The table lists the ionisation energy, band gap and surface energy of 8 films that contain sulfur, all calculated with PBE in GPAW.

| crystal | crystal structure | film | ionisation energy (eV) | band gap (eV) | surface energy (J/m²) |
|---|---|---|---|---|---|
| InCuSeS(11-20) | P3m1 | 6.0 Å | 5.0 | 0.376 | 0.26 |
| Cd2TeS(11-20) | R3m | 6.7 Å | 5.5 | 1.485 | 0.23 |
| CdHg2S3(11-20) | P3m1 | 4.2 Å | 5.7 | 1.476 | 0.17 |
| Li3PSe2S2(100) | P-42_1m | 6.2 Å | 5.9 | 2.449 | 0.19 |
| Na3AsS4(001) | P-42_1c | 14.4 Å | 5.9 | 1.719 | 0.24 |
| ZnHgSeS(11-20) | P3m1 | 4.1 Å | 6.0 | 2.057 | 0.15 |
| Ga2SeS2(100) | Imm2 | 7.5 Å | 6.2 | 2.223 | 0.30 |
| AlGaS3(001) | C2/m | 6.9 Å | 6.6 | 1.874 | 0.54 |

Crystals with a larger band gap mostly have a higher ionisation energy as well. Compare Li3PSe2S2(100) and AlGaS3(001): the band gap is 2.449 eV for Li3PSe2S2(100) and 1.874 eV for AlGaS3(001), while the ionisation energy is 5.9 eV and 6.6 eV. Against the tendency, the ionisation energy of Li3PSe2S2(100) is lower. No crystal in the table exceeds the band gap of Li3PSe2S2(100), and none falls below that of InCuSeS(11-20).